Calculated formation energies of crystals of three elements

This section reports the formation energies of 12 crystals of three elements. The values were computed at the PBEsol level using GPAW 26.7.0. The mean atomic mass is not a calculated result. It follows directly from the chemical formula.

<table>
<tr><th>crystal</th><th>structure</th><th>mean atomic mass (u)</th><th>formation energy (eV/atom)</th></tr>
<tr><td>Ni2BC</td><td>Pbcm</td><td>35.1</td><td>0.186</td></tr>
<tr><td>NaSnS2</td><td>Imma</td><td>51.5</td><td>-0.757</td></tr>
<tr><td>FeCo8Se8</td><td>Fm-3m</td><td>68.2</td><td>-0.308</td></tr>
<tr><td>LiY2Ru</td><td>Heusler</td><td>71.5</td><td>-0.227</td></tr>
<tr><td>TiNi2Sb</td><td>Heusler</td><td>71.8</td><td>-0.404</td></tr>
<tr><td>Cu6Te5Se</td><td>Cm</td><td>91.5</td><td>-0.013</td></tr>
<tr><td>ZnCd5Se6</td><td>P-3m1</td><td>91.8</td><td>-0.453</td></tr>
<tr><td>Cu5PdSn6</td><td>P-3m1</td><td>94.7</td><td>-0.158</td></tr>
<tr><td>V3BiSb</td><td>R-3m</td><td>96.7</td><td>-0.026</td></tr>
<tr><td>W4Si3Ge5</td><td>Imm2</td><td>98.6</td><td>-0.169</td></tr>
<tr><td>GaInSb2</td><td>Cc</td><td>107.0</td><td>-0.080</td></tr>
<tr><td>CsSnI3</td><td>R3m</td><td>126.5</td><td>-1.122</td></tr>
</table>

The formation energy ranges from -1.122 eV/atom for CsSnI3 to 0.186 eV/atom for Ni2BC. Knowing the formation energy of a crystal in this table says little about its mean atomic mass. The 3 crystals that contain tin have a mean formation energy of -0.679 eV/atom. For the others, the mean is -0.166 eV/atom.